# Computed band gaps for crystals of space group Cm that contain oxygen

For 10 crystals of space group Cm that contain oxygen, the table gives the band gaps as calculated with PBE in the unnamed code. Only the mean atomic mass derives from the formula itself, not from the calculations.

| crystal | band gap (eV) | mean atomic mass (u) |
|---|---|---|
| B3O2 | 0.0 | 13 |
| NaAl2O3 | 0.0 | 21 |
| InGe3O3 | 0.0 | 54 |
| PbO | 0.2 | 112 |
| SnO2 | 0.7 | 50 |
| Zn7BeO8 | 1.1 | 37 |
| TiSn2O6 | 1.9 | 42 |
| Ga2O3 | 1.9 | 37 |
| ZnBe2SO3 | 2.5 | 23 |
| MgO | 2.9 | 20 |

The mean atomic mass and the band gap show no clear relation in this table.